### Calculated distance to the site's neighbours and change in volume per atom for point defects in crystals that contain arsenic

This page collects calculated values of distance to the site's neighbours and change in volume per atom for 14 point defects in crystals that contain arsenic. All calculations were carried out in GPAW 26.7.0 with PBE.

```
crystal	crystal structure	defect	mean distance to neighbours (Å)	change in volume (%)
GaAs	wurtzite	Si-doped, cell of 36 atoms	2.425	0.48
In4As3P	P-43m	Ge-doped, cell of 32 atoms	2.628	0.09
CsY2AsC	P4mm	25% Ca, +1% biaxial strain in the (001) plane	2.578	0.00
Al2Ga3In3As8	P3m1	Pb-doped, cell of 48 atoms	2.790	1.63
Ba4MgZnAs4	I222	25% Cs	3.581	3.75
Al2AsP	P-4m2	Sn-doped, cell of 32 atoms	2.611	1.77
K2AgAs	Cmcm	Cs-doped, cell of 32 atoms	3.823	1.76
PdAs2	Pa-3	Sb-doped, cell of 24 atoms	2.619	1.64
GaAlAs2	Cm	5.56% Si	2.424	-0.18
AlInAsP	Pmm2	12.5% S, −1.5% biaxial strain in the (001) plane	2.565	0.77
PtAs2	Pa-3	6.25% S	2.496	0.05
AlGaSbAs	R3m	Pb-doped, cell of 28 atoms	2.881	2.98
Al8As5P3	Cm	S-doped, cell of 32 atoms	2.463	-1.15
GaIn2As3	P3m1	Sn-doped, cell of 24 atoms	2.679	1.13
```

In general, the distance to the site's neighbours rises with the change in volume per atom, though not in every case. The trend does not hold for Si-doped GaAs and CsY2AsC with 25% Ca. Although the change in volume per atom of Si-doped GaAs is larger (0.48 % compared with 0.00 %), its distance to the site's neighbours of 2.425 Å is smaller than the 2.578 Å of CsY2AsC with 25% Ca. For Sn-doped Al2AsP the change in volume per atom is 1.77 % and the distance to the site's neighbours 2.611 Å. For Cs-doped K2AgAs the values are 1.76 % and 3.823 Å, so only the distance to the site's neighbours differs appreciably. Of all entries, Cs-doped K2AgAs shows the largest distance to the site's neighbours (3.823 Å). At the other end stands GaAlAs2 with 5.56% Si, with 2.424 Å.